For 12 crystals of three elements we ran MACE-MPA-0 calculations in MACE. The table shows the resulting maximum zone-centre phonon frequency without LO shift, elastic constant C13 and volume per atom. Unlike the other columns, the mean atomic mass is taken from the formula and not from the calculations.

```
crystal           max. phonon at Γ, no LO shift (cm⁻¹)  mean atomic mass (u)  C13 (GPa)  volume per atom (Å³)
ZnHg4S5 (R3m)                                    286.8                102.80       34.8                 25.70
Ru4Si3Sn (R3)                                    391.0                 75.91       84.9                 14.40
MgIr4O8 (R3m)                                    531.5                 70.86       85.1                 12.69
BePbS2 (R3m)                                     426.7                 70.08       18.8                 22.48
MnFeGe4 (I422)                                   200.7                 66.88       53.3                 15.04
Sc4GaIn (P-6m2)                                  236.2                 60.73       35.6                 22.08
Fe2CoNi (I-4m2)                                  241.2                 57.33      136.9                 11.48
TiAlCo6 (P4/mmm)                                 321.5                 53.56      166.6                 11.58
CaCuO2 (P4/mmm)                                  564.5                 33.91       37.5                 12.10
Ti5SnN8 (R-3m)                                   714.3                 33.58      138.6                 11.30
SrTi3O6 (P4/mmm)                                 721.6                 32.72      105.5                 11.92
Ni3SO6 (R3)                                      716.7                 30.41      138.8                  9.38
```

Among these crystals, TiAlCo6 has the highest elastic constant C13 (166.6 GPa) and BePbS2 the lowest (18.8 GPa). If you compare pairs of crystals, the one with the larger volume per atom mostly has the lower elastic constant C13.

The tendency does not hold for Ru4Si3Sn and CaCuO2. The volume per atom of Ru4Si3Sn is 14.40 Å³ and that of CaCuO2 is 12.10 Å³, but the elastic constant C13 of Ru4Si3Sn (84.9 GPa) is higher than that of CaCuO2 (37.5 GPa). CaCuO2 and SrTi3O6 have nearly the same volume per atom (12.10 Å³ and 11.92 Å³), but their elastic constant C13 differs clearly: 37.5 GPa against 105.5 GPa.